# Results for crystals of space group R3m that contain selenium: formation energy and band gap

The following table holds formation energy and band gap of 10 crystals of space group R3m that contain selenium, as computed with PBEsol in VASP. The mean atomic mass follows from the formula of each crystal and is no output of the calculations.

```
crystal      mean atomic mass (u)  formation energy (eV/atom)  band gap (eV)
Ge5Te4Se                       95                       0.054            0.2
AgSbSeS                        85                      -0.185            0.0
Cd4SnTe4Se                    116                      -0.310            0.0
Sc2GeTe2Se2                    82                      -0.445            0.0
Zn3HgSe4                       89                      -0.526            0.2
ZrAgTeSe                      101                      -0.622            0.0
Zn3CdSe3S                      72                      -0.652            1.1
BaZnTeSe                      102                      -0.928            1.0
Mg3CdSe3S                      57                      -1.087            2.0
Sr2SeSO2                       53                      -1.757            0.5
```

The band gap and the formation energy tend to move in opposite directions: a larger band gap usually comes with a lower formation energy. Compare Ge5Te4Se with Sc2GeTe2Se2: the band gap of Ge5Te4Se is larger (0.2 eV against 0.0 eV), and still its formation energy is higher, at 0.054 eV/atom against -0.445 eV/atom. The comparison of Zn3CdSe3S with Sr2SeSO2 yields a further exception. Here Zn3CdSe3S shows the larger band gap, 1.1 eV against 0.5 eV for Sr2SeSO2, and still its formation energy is higher, namely -0.652 eV/atom rather than -1.757 eV/atom. Ge5Te4Se has the highest formation energy in the table, at 0.054 eV/atom, and Sr2SeSO2 the lowest, at -1.757 eV/atom. Mean formation energy: -0.920 eV/atom for the 4 crystals that contain sulfur, -0.463 eV/atom for all others.